The defect formation energy, outward shift of the neighbours, maximum gap near the Fermi level and maximum shift of a host atom of point defects in crystals that contain bismuth

Using VASP 6.6.1 at the rev-vdW-DF2 level, we have calculated the defect formation energy, outward shift of the neighbours, maximum gap near the Fermi level and maximum shift of a host atom of 11 point defects in crystals that contain bismuth, and the table below sets them side by side.

| crystal | crystal structure | defect | defect formation energy (eV) | mean outward shift of neighbours (Å) | max. gap near the Fermi level (eV) | max. shift of a host atom (Å) |
|---|---|---|---|---|---|---|
| BiSI | Pnma | Bi vacancy, cell of 23 atoms | 3.131 | −0.989 | 0.7 | 2.193 |
| PbBi2Te4 | R-3m | Bi vacancy, cell of 27 atoms | 2.462 | −0.040 | 0.7 | 0.277 |
| GeBiSbSe4 | – | Se-on-Sb antisite, sheet, cell of 28 atoms | 1.244 | 0.087 | 0.5 | 0.263 |
| GeBi2Te2Se2 | R3m | Bi vacancy (site 1 of 2), cell of 27 atoms | 2.099 | −0.038 | 0.4 | 0.244 |
| GeBi2Te4 | R-3m | Ge-on-Te antisite (3-fold site), cell of 28 atoms | 1.540 | −0.250 | 0.4 | 0.281 |
| Bi4Te3S3 | R3m | S-on-Te antisite (site 2 of 3), cell of 30 atoms | −0.288 | −0.074 | 0.4 | 0.075 |
| GeBi2Sb2Te7 | P-3m1 | Bi-on-Sb antisite, cell of 36 atoms | −0.239 | 0.049 | 0.3 | 0.072 |
| BiSbTe2Se | R3m | Se vacancy (6-fold site), cell of 29 atoms | 2.065 | −0.126 | 0.3 | 0.283 |
| MnBi2Te4 | R-3m | Mn vacancy, +3% biaxial strain in the (0001) plane, cell of 27 atoms | 0.245 | 0.081 | 0.3 | 0.220 |
| SnBiSbSe4 | R3m | Sb vacancy, cell of 27 atoms | 1.357 | 0.039 | 0.2 | 0.162 |
| BiI | C2/m | I vacancy (site 2 of 2), cell of 23 atoms | 1.098 | −0.302 | 0.2 | 0.372 |

We can see a general tendency here: where the maximum shift of a host atom is larger, the defect formation energy is mostly higher as well. Looking closely, the I vacancy in BiI and the Bi vacancy in GeBi2Te2Se2 do not fit the pattern. The maximum shift of a host atom is 0.372 Å for the I vacancy in BiI and 0.244 Å for the Bi vacancy in GeBi2Te2Se2, while the defect formation energy is 1.098 eV for the I vacancy in BiI and 2.099 eV for the Bi vacancy in GeBi2Te2Se2, so the defect formation energy of the I vacancy in BiI is lower. In the table, the Bi vacancy in BiSI has the highest defect formation energy and the S-on-Te antisite in Bi4Te3S3 the lowest, with values of 3.131 eV and −0.288 eV respectively. The defect energies are for neutral defects, with atoms exchanged with the pure elements.